Below are 8 sheets that contain selenium with their interlayer binding energy and mean nearest-neighbour distance. The values were calculated with MACE-MPA-0+D3(BJ), using MACE.

```
crystal                            form  binding energy of the two layers (J/m²)  mean nearest-neighbour distance (Å)
WSeS       turned 180°, S over a hollow                                     0.55                               2.4533
MoTeSe             parallel, Te over Mo                                     0.54                               2.6056
InSbTe2Se       turned 180°, Te over Se                                     0.43                               2.9226
SnSe2              parallel, Se over Sn                                     0.37                               2.7194
MoSe2           turned 180°, Se over Se                                     0.31                               2.5334
GaSe            turned 180°, Se over Se                                     0.17                               2.4612
InSe               parallel, Se over Se                                     0.16                               2.6646
GaInSe2            parallel, Se over Se                                     0.16                               2.5826
```

Sorting by interlayer binding energy does not sort the mean nearest-neighbour distance in any recognizable way. The mean nearest-neighbour distance ranges from 2.4533 Å for WSeS to 2.9226 Å for InSbTe2Se.